Calculated band gap and mean nearest-neighbour distance for crystals of space group P4/mmm

Below are 10 crystals of space group P4/mmm with their band gap and mean nearest-neighbour distance. All values were calculated in tblite at the GFN1-xTB level.

\begin{tabular}{lrr}
\hline
crystal & band gap (eV) & mean nearest-neighbour distance (Å) \\
\hline
CuBr2 & 0.00 & 2.412 \\
Pt2SeS & 0.00 & 2.612 \\
CuI2 & 0.00 & 2.599 \\
B2PN & 0.00 & 1.984 \\
GeSiC2 & 0.00 & 2.142 \\
Cu4BrCl3 & 0.31 & 2.757 \\
Ag4BrCl3 & 0.77 & 2.935 \\
CuAgBr2 & 1.34 & 2.824 \\
Ag2IBr & 1.44 & 2.975 \\
Ag2BrCl & 1.56 & 2.850 \\
\hline
\end{tabular}

Where the band gap is larger, the mean nearest-neighbour distance tends to be larger as well. Compare CuAgBr2 with Ag4BrCl3: CuAgBr2 has the larger band gap (1.34 eV against 0.77 eV) but the smaller mean nearest-neighbour distance (2.824 Å against 2.935 Å). Ag2IBr has the largest mean nearest-neighbour distance, at 2.975 Å. B2PN has the smallest, at 1.984 Å.